# Table of band gaps for crystals with the rock-salt structure

This table contains 6 crystals with the rock-salt structure with their band gaps, calculated with PW91 in FLEUR MaX-R8.1. Structure relaxation was carried out with PBEsol prior to the calculations reported here. Mean atomic masses are obtained from the formulas and are independent of the calculations.

```
crystal,mean atomic mass (u),band gap (eV)
NaCl,29,5.182
NaF,21,6.384
YS,60,0.000
NaI,75,3.729
YAs,82,0.000
NaBr,51,4.215
```

A higher mean atomic mass mostly goes with a smaller band gap. NaI departs from the tendency relative to YS: mean atomic mass 75 u against 60 u, band gap 3.729 eV against 0.000 eV. Its band gap is thus larger although its mean atomic mass is higher. The series NaF 6.384 eV, NaCl 5.182 eV, NaBr 4.215 eV, NaI 3.729 eV differs in a single element, taken from successive rows of one group. Band gap decreases throughout.